Calculated bulk modulus, Poisson's ratio, volume per atom and Young's modulus of crystals that contain cobalt

The table lists the bulk modulus, Poisson's ratio, volume per atom and Young's modulus of 15 crystals that contain cobalt, calculated with MACE-MPA-0 in MACE.

| crystal | bulk modulus (GPa) | Poisson's ratio | volume per atom (Å³) | Young's modulus (GPa) |
|---|---|---|---|---|
| CoAg3 (R-3m) | 98.78 | 0.3547 | 16.39 | 86.1 |
| Nb2Co3Pt3 (P-4m2) | 256.93 | 0.3068 | 14.21 | 297.9 |
| CoNiPtSi6 (Imm2) | 154.44 | 0.3877 | 14.19 | 104.1 |
| CoPd3Si4 (Pm) | 156.03 | 0.3173 | 13.95 | 171.0 |
| HfCo2Cu (P3m1) | 113.68 | 0.4061 | 13.91 | 64.1 |
| Co3Ag2Ru (P3m1) | 154.78 | 0.3323 | 13.81 | 155.7 |
| CoRu2Mo (P-6m2) | 286.34 | 0.3349 | 13.57 | 283.6 |
| FeCoNi4Pt6 (I4/mmm) | 213.87 | 0.3233 | 13.57 | 226.7 |
| Ti2Co7Mo4 (R3m) | 201.76 | 0.3272 | 12.74 | 209.2 |
| Ga4Co3Ir (Im-3m) | 187.84 | 0.3485 | 12.69 | 170.7 |
| Fe2CoNi3Pt2 (Pmmm) | 207.68 | 0.2921 | 12.58 | 259.0 |
| Co3Pd (Imm2) | 186.01 | 0.3009 | 12.19 | 222.2 |
| MnCoNiRu (Pmmm) | 192.20 | 0.2557 | 12.06 | 281.8 |
| MnFe4Co3 (Cmm2) | 172.45 | 0.3047 | 11.56 | 202.1 |
| Co3PdSi4 (R3) | 223.42 | 0.3222 | 11.53 | 238.3 |

A higher Young's modulus generally goes with a higher bulk modulus. Compare MnCoNiRu and FeCoNi4Pt6. The Young's modulus is higher for MnCoNiRu (281.8 GPa) than for FeCoNi4Pt6 (226.7 GPa), while the bulk modulus is lower for MnCoNiRu (192.20 GPa) than for FeCoNi4Pt6 (213.87 GPa).

MnFe4Co3 and Ga4Co3Ir form a further exception. Although MnFe4Co3 has a higher Young's modulus (202.1 GPa, compared with 170.7 GPa for Ga4Co3Ir), its bulk modulus is lower: 172.45 GPa, compared with 187.84 GPa. CoRu2Mo and MnCoNiRu have nearly the same Young's modulus, 283.6 GPa and 281.8 GPa, but clearly different bulk moduli, 286.34 GPa and 192.20 GPa. Of all entries, Nb2Co3Pt3 has the highest Young's modulus, at 297.9 GPa. HfCo2Cu has the lowest, at 64.1 GPa.